### Crystals that contain cadmium: volume per atom, elastic constant C12 and transverse speed of sound

We calculate the volume per atom, elastic constant C12 and transverse speed of sound of 15 crystals that contain cadmium with LDA, using Quantum ESPRESSO, and collect the results in the table below. The mean atomic mass is not a calculated result. It follows from the formula.

<table>
<tr><th>crystal</th><th>volume per atom (Å³)</th><th>mean atomic mass (u)</th><th>C12 (GPa)</th><th>transverse speed of sound (km/s)</th></tr>
<tr><td>ZnCd2HgTe4 (P-4m2)</td><td>31.64</td><td>125.1</td><td>29.16</td><td>1.6</td></tr>
<tr><td>CdTe (wurtzite)</td><td>33.14</td><td>120.0</td><td>38.73</td><td>1.6</td></tr>
<tr><td>CdTe (rock salt)</td><td>25.93</td><td>120.0</td><td>37.32</td><td>1.8</td></tr>
<tr><td>GaInCdTe4 (I-4)</td><td>31.24</td><td>115.3</td><td>28.96</td><td>1.8</td></tr>
<tr><td>Cd3Pd2 (P-3m1)</td><td>18.35</td><td>110.0</td><td>111.75</td><td>1.6</td></tr>
<tr><td>Cd2TeSe (P3m1)</td><td>30.12</td><td>107.8</td><td>44.19</td><td>1.6</td></tr>
<tr><td>CdPb2S3 (P-3m1)</td><td>22.79</td><td>103.8</td><td>56.08</td><td>2.0</td></tr>
<tr><td>MgCd2Te2Se (P3m1)</td><td>30.57</td><td>97.2</td><td>36.97</td><td>1.7</td></tr>
<tr><td>CdSe (zinc blende)</td><td>27.22</td><td>95.7</td><td>51.98</td><td>1.7</td></tr>
<tr><td>ScCd (CsCl type)</td><td>20.24</td><td>78.7</td><td>76.33</td><td>2.4</td></tr>
<tr><td>ZnCd2HgS4 (P-4m2)</td><td>22.67</td><td>77.4</td><td>44.35</td><td>1.9</td></tr>
<tr><td>CdS (wurtzite)</td><td>23.98</td><td>72.2</td><td>57.70</td><td>1.9</td></tr>
<tr><td>CdO (rock salt)</td><td>12.56</td><td>64.2</td><td>124.64</td><td>2.5</td></tr>
<tr><td>Ti3CdC (Pm-3m)</td><td>14.28</td><td>53.6</td><td>75.59</td><td>4.3</td></tr>
<tr><td>CdF2 (fluorite)</td><td>12.47</td><td>50.1</td><td>88.75</td><td>2.3</td></tr>
</table>

For the 6 crystals that contain tellurium, the mean transverse speed of sound is 1.7 km/s. For all others it is 2.3 km/s. In most cases, a higher mean atomic mass goes together with a lower transverse speed of sound. Compare CdTe (rock salt) with Cd2TeSe: CdTe (rock salt) has the higher mean atomic mass, 120.0 u against 107.8 u, while its transverse speed of sound of 1.8 km/s is higher than the 1.6 km/s of Cd2TeSe. The tendency also fails for GaInCdTe4 and MgCd2Te2Se. GaInCdTe4 reaches a higher mean atomic mass than MgCd2Te2Se, 115.3 u against 97.2 u, and still ends up with a higher transverse speed of sound: 1.8 km/s compared with 1.7 km/s.